**A computational survey of shear modulus and density in crystals that contain carbon**

Using PET-OMAD-S within UPET, we calculated the shear modulus and density of 9 crystals that contain carbon. The results are collected in the table.

```
crystal       structure  shear modulus (GPa)  density (g/cm³)
Si4GeSn2PbC4         Cm                 29.3             5.54
Zr3Si5Ge4C4          Pm                 48.9             5.28
Y3InC             Pm-3m                 62.0             5.67
Si3SnPbC3          Pmm2                 78.0             6.19
Ti2W2CN            Imm2                 94.6            11.12
TiMoC2           P4/mmm                152.2             6.97
HfTaC2               Cm                168.0            13.84
Ti2TaC2N          P-3m1                171.2             8.66
ScTaC2             Imma                172.0             9.13
```

The density ranges from 5.28 g/cm³ for Zr3Si5Ge4C4 to 13.84 g/cm³ for HfTaC2. In general, the density is higher where the shear modulus is higher, although the relation is not strict. This tendency is not without exceptions. Although Ti2TaC2N has the higher shear modulus (171.2 GPa against 94.6 GPa for Ti2W2CN), its density of 8.66 g/cm³ is lower than that of Ti2W2CN, 11.12 g/cm³.

The present calculations do not address whether each of these crystals can be prepared, and certain of them are purely hypothetical.